**Calculated bulk modulus and elastic constant C11 for crystals of three elements**

The table lists 12 crystals of three elements with their bulk modulus and elastic constant C11, calculated with PET-MAD-S 1.6 in UPET 0.3.1.

```
crystal	bulk modulus (GPa)	C11 (GPa)
Rb2PtCl6 (Fm-3m)	13.43	20.52
Li3NbS4 (P-43m)	11.59	26.17
Cs4SeS4 (P-43m)	15.11	27.84
CdSnBi2 (I-42d)	37.59	48.84
CsHgCl3 (cubic perovskite)	31.42	52.58
Sr3BiN (Pm-3m)	45.26	93.96
BaSrF4 (R-3m)	66.14	104.93
GaInAs2 (P-4m2)	58.24	105.90
InSiP (R3m)	70.29	120.19
In3AsP2 (I4/mmm)	72.35	123.99
Sc2Nb2Al3 (P6/mmm)	104.00	198.80
Co2NCl (P-4m2)	117.61	205.09
```

The highest elastic constant C11 belongs to Co2NCl, at 205.09 GPa. The lowest belongs to Rb2PtCl6, at 20.52 GPa. Crystals with a higher elastic constant C11 mostly have a higher bulk modulus as well. For Li3NbS4 and Rb2PtCl6, the elastic constant C11 is 26.17 GPa and 20.52 GPa, and the bulk modulus is 11.59 GPa and 13.43 GPa. Here the crystal with the higher elastic constant C11 has the lower bulk modulus, against the tendency.